## Computed ionisation energy, band gap and electron affinity for films that contain calcium

Below are ionisation energy, band gap and electron affinity for 11 films that contain calcium. All numbers come from our own HSE06@PBE calculations in GPAW. We take structures that were relaxed beforehand with PBEsol, not with the method of these calculations.

| crystal | crystal structure | film | ionisation energy (eV) | band gap (eV) | electron affinity (eV) |
|---|---|---|---|---|---|
| BaCa2As2(100) | Cmc2_1 | 6.9 Å | 3.744 | 0.92 | 2.8 |
| CaPbS2(11-20) | R-3m | 6.1 Å | 4.253 | 0.98 | 3.3 |
| Ca2HN(10-10) | P-3m1 | 15.0 Å | 2.683 | 1.38 | 1.3 |
| CaLiP(10-10) | P-62m | 12.0 Å | 3.294 | 1.57 | 1.7 |
| CaMg2Bi2(11-20) | P-3m1 | 4.7 Å | 4.760 | 1.69 | 3.1 |
| CaMg2Sb2(0001) | – | 8 Å, Mg at the surface | 4.318 | 2.26 | 2.1 |
| CaSb2O6(11-20) | P-31m | 7.9 Å | 8.520 | 3.43 | 5.1 |
| CaCl2(110) | fluorite | 9.4 Å | 7.269 | 5.89 | 1.4 |
| CaPbF4(010) | P2_1/m | 3.8 Å | 8.078 | 6.48 | 1.6 |
| SrCaF4(11-20) | R-3m | 5.9 Å | 8.150 | 7.30 | 0.9 |
| CaF2(010) | Pnma | 5.3 Å | 10.258 | 9.00 | 1.3 |

The ionisation energy is highest for CaF2(010) (10.258 eV) and lowest for Ca2HN(10-10) (2.683 eV). We see a general tendency for a higher ionisation energy to go with a larger band gap.

Compare BaCa2As2(100) with Ca2HN(10-10): the ionisation energy of BaCa2As2(100) is higher (3.744 eV against 2.683 eV), and still its band gap is smaller, at 0.92 eV against 1.38 eV. The comparison of CaPbS2(11-20) with CaLiP(10-10) yields a further exception. Here CaPbS2(11-20) shows the higher ionisation energy, 4.253 eV against 3.294 eV for CaLiP(10-10), and still its band gap is smaller, namely 0.98 eV rather than 1.57 eV. For the 3 entries that contain fluorine, the mean ionisation energy comes to 8.829 eV. The other entries give 4.855 eV.